# Table of density of states near the Fermi level and change in volume per atom for point defects in crystals that contain carbon

The data cover 11 point defects in crystals that contain carbon. Their density of states near the Fermi level and change in volume per atom were computed in GPAW at the PBEsol level.

| crystal | crystal structure | defect | DOS within 0.4 eV of the Fermi level (states/eV per atom) | change in volume (%) |
|---|---|---|---|---|
| Si2GeSnC2 | P3m1 | 25% As | 0.2 | −1.41 |
| NbMoC2 | P-3m1 | 25% Ta | 0.6 | 0.01 |
| Ti3Nb3Al2C4 | P3m1 | 25% Hg | 0.4 | 1.51 |
| Si3C | P-4m2 | 3.33% P, +1.2% biaxial strain in the (001) plane | 0.1 | −0.62 |
| Mo2C | Pbcn | Si-doped, cell of 24 atoms | 0.6 | 4.15 |
| VSiC2 | R3m | In-doped, cell of 28 atoms | 0.4 | 2.46 |
| Si4Ge2SnC3 | R3m | Ga-doped, cell of 30 atoms | 0.2 | 0.00 |
| TaMoCN | P3m1 | 25% O | 0.4 | 0.77 |
| WMo3C4 | P6_3/mmc | O-doped, cell of 32 atoms | 0.3 | −0.18 |
| Si2Ge3C | Cm | Ga-doped, cell of 36 atoms | 0.1 | −0.36 |
| SiC | Imm2 | Ga-doped, cell of 30 atoms | 0.2 | 1.05 |

Among these crystals, the change in volume per atom is largest for Si-doped Mo2C (4.15 %). It is smallest for Si2GeSnC2 with 25% As (−1.41 %). Crystals with a larger change in volume per atom mostly have a higher density of states near the Fermi level as well. This is a tendency, and exceptions occur. Ti3Nb3Al2C4 with 25% Hg and NbMoC2 with 25% Ta go against this tendency. Ti3Nb3Al2C4 with 25% Hg has the larger change in volume per atom of the two (1.51 % against 0.01 %). Yet its density of states near the Fermi level is lower (0.4 states/eV per atom against 0.6 states/eV per atom).